Maximum gap near the Fermi level and outward shift of the neighbours computed for point defects in crystals that contain lithium

The table listed the maximum gap near the Fermi level and outward shift of the neighbours of 6 point defects in crystals that contain lithium, calculated with r2SCAN+D3(BJ) in the unnamed plane-wave code.

```
crystal     crystal structure                                            defect  max. gap near the Fermi level (eV)  mean outward shift of neighbours (Å)
LiHO                   P4/nmm                      Li vacancy, cell of 47 atoms                                 5.0                                   0.2
NaLiNb2O6                  R3         O vacancy (3-fold site), cell of 39 atoms                                 3.1                                   0.1
Li2In2SeS3                 C2  Se-on-S antisite (site 2 of 2), cell of 48 atoms                                 2.5                                   0.1
LiTaO3                    R3c               Li-on-Ta antisite, cell of 40 atoms                                 2.4                                   0.1
NaLi3H4                 Pm-3m                      Na vacancy, cell of 31 atoms                                 4.1                                   0.0
NaLiAl2Se4             C222_1                      Na vacancy, cell of 31 atoms                                 3.3                                  -0.1
```

The largest outward shift of the neighbours was calculated for the Li vacancy in LiHO, at 0.2 Å, and the smallest outward shift of the neighbours for the Na vacancy in NaLiAl2Se4, at -0.1 Å. No clear relation between the maximum gap near the Fermi level and the outward shift of the neighbours appeared in this table. Taken separately, the 3 crystals that contain oxygen averaged 0.1 Å in outward shift of the neighbours, while the others averaged 0.0 Å.